### Sulfur-doped crystals and their distance to the site's neighbours, maximum gap near the Fermi level and change in volume per atom

This page gathers distance to the site's neighbours, maximum gap near the Fermi level and change in volume per atom for 11 sulfur-doped crystals. None of these numbers are measured. They come from PBEsol calculations run in the unnamed plane-wave code.

<table>
<tr><th>crystal</th><th>crystal structure</th><th>defect</th><th>mean distance to neighbours (Å)</th><th>max. gap near the Fermi level (eV)</th><th>change in volume (%)</th></tr>
<tr><td>AlIn4As2P3</td><td>R3m</td><td>S-doped, cell of 30 atoms</td><td>2.628</td><td>0.2</td><td>1.166</td></tr>
<tr><td>Ca3SiO</td><td>Imma</td><td>S-doped, cell of 30 atoms</td><td>2.571</td><td>0.2</td><td>5.693</td></tr>
<tr><td>B3Sb2P</td><td>P3m1</td><td>S-doped, +1% biaxial strain in the (0001) plane, cell of 24 atoms</td><td>2.041</td><td>0.3</td><td>-2.356</td></tr>
<tr><td>ZnSnP2</td><td>I-42d</td><td>S-doped, cell of 32 atoms</td><td>2.510</td><td>0.6</td><td>0.753</td></tr>
<tr><td>Al2GaIn3N6</td><td>Cm</td><td>S-doped, cell of 48 atoms</td><td>2.367</td><td>0.6</td><td>2.648</td></tr>
<tr><td>Cd2As3I</td><td>C2/c</td><td>S-doped, cell of 36 atoms</td><td>2.542</td><td>0.7</td><td>-2.307</td></tr>
<tr><td>GaInO3</td><td>P6_3/mmc</td><td>S-doped, cell of 30 atoms</td><td>2.385</td><td>1.2</td><td>4.019</td></tr>
<tr><td>SiGe5N8</td><td>I-4</td><td>S-doped, cell of 28 atoms</td><td>2.259</td><td>1.2</td><td>4.838</td></tr>
<tr><td>Zn3Al2Se6</td><td>R3</td><td>S-doped, cell of 44 atoms</td><td>2.357</td><td>1.8</td><td>-0.745</td></tr>
<tr><td>MgGeO3</td><td>R-3</td><td>S-doped, cell of 40 atoms</td><td>2.260</td><td>3.0</td><td>3.771</td></tr>
<tr><td>Cs3RbI2Br2</td><td>R-3m</td><td>S-doped, cell of 32 atoms</td><td>3.618</td><td>3.2</td><td>-1.488</td></tr>
</table>

The change in volume per atom ranges from -2.356 % for S-doped B3Sb2P up to 5.693 % for S-doped Ca3SiO. Knowing the maximum gap near the Fermi level of one of these crystals tells you little about its change in volume per atom. Taking only the 3 crystals that contain oxygen, the mean change in volume per atom comes to 4.494 %. The rest of the table gives 0.314 %.